The table lists the calculated density of states near the Fermi level and lattice parameter a of 16 crystals of the CsCl type. All values were obtained with WC in SIESTA 5.4.2.

| crystal | DOS within 0.2 eV of the Fermi level (states/eV per atom) | a (Å) |
|---|---|---|
| ZnNi | 0.6 | 2.844 |
| AlNi | 0.4 | 2.869 |
| MnNi | 0.8 | 2.878 |
| CoW | 1.8 | 2.981 |
| TiRu | 0.3 | 3.057 |
| TiRh | 1.4 | 3.083 |
| HfCo | 1.1 | 3.105 |
| LiAg | 0.3 | 3.120 |
| TiMo | 1.7 | 3.138 |
| NbRu | 1.6 | 3.151 |
| TaAl | 1.0 | 3.199 |
| HfRu | 0.2 | 3.214 |
| TaPt | 1.3 | 3.216 |
| ZrCu | 1.3 | 3.225 |
| ZrRu | 0.3 | 3.242 |
| ZrRh | 0.9 | 3.265 |

- The largest lattice parameter a in the table is found for ZrRh, at 3.265 Å, and the smallest for ZnNi, at 2.844 Å.
- For the crystals in the table, the density of states near the Fermi level gives no clear indication of the lattice parameter a.
- Among the crystals in the table, 3 contain nickel. Their mean lattice parameter a is 2.864 Å, while that of the others is 3.154 Å.
- The lattice parameter a varies non-monotonically down the group in the series TiRu 3.057 Å, ZrRu 3.242 Å, HfRu 3.214 Å.